Results for crystals that contain nitrogen: effective electron mass and effective hole mass

Below are the effective electron mass and effective hole mass of 7 crystals that contain nitrogen. They were calculated with VASP 6.6.1, using HSE06. Structural relaxation had been done earlier with PBEsol, and those structures were used as input. Mean atomic masses were taken from the formulas and did not come from the calculations.

| crystal | structure | electron mass (mₑ) | mean atomic mass (u) | hole mass (mₑ) |
|---|---|---|---|---|
| InBN2 | P3m1 | 0.2 | 38.4 | 0.52 |
| GaBN2 | P3m1 | 0.4 | 27.1 | 0.69 |
| AlBN2 | P3m1 | 0.5 | 16.5 | 0.77 |
| TiCdN2 | I-42d | 0.6 | 47.1 | 0.91 |
| TiZnN2 | I-42d | 0.7 | 35.3 | 0.92 |
| ScBN2 | P3m1 | 1.0 | 20.9 | 1.06 |
| MgTiN2 | I-42d | 0.8 | 25.0 | 1.93 |

A larger effective electron mass generally went together with a larger effective hole mass. One exception was ScBN2: its effective electron mass was larger than that of MgTiN2 (1.0 mₑ against 0.8 mₑ), yet its effective hole mass was smaller (1.06 mₑ against 1.93 mₑ). The largest effective electron mass was found for ScBN2, at 1.0 mₑ. The smallest effective electron mass belonged to InBN2, at 0.2 mₑ. For AlBN2 0.5 mₑ, GaBN2 0.4 mₑ, InBN2 0.2 mₑ, in which one element moved down its group, the effective electron mass went down at every step.